### Ionisation energy and band gap of single layers

For 10 single layers, the ionisation energy and band gap given below were obtained from PW91 calculations performed with Quantum ESPRESSO. The structures entering these calculations had been optimized with r2SCAN.

| crystal | ionisation energy (eV) | band gap (eV) |
|---|---|---|
| PbS | 4.51 | 1.74 |
| SnS | 4.81 | 1.58 |
| GeS | 5.15 | 1.75 |
| Pb3Bi2Sb4Te12 | 5.23 | 0.83 |
| PbBi2Te4 | 5.45 | 1.00 |
| Zr4TeSe3S4 | 5.61 | 0.33 |
| HfSeS | 5.88 | 0.77 |
| ZrSeS | 5.95 | 0.65 |
| GaTeCl | 6.63 | 2.36 |
| ScTeCl | 6.99 | 2.04 |

No clear relation between the ionisation energy and the band gap is apparent in these data. The band gap is largest for GaTeCl (2.36 eV) and smallest for Zr4TeSe3S4 (0.33 eV). The 3 crystals that contain selenium have a mean band gap of 0.58 eV, compared with 1.61 eV for the remainder.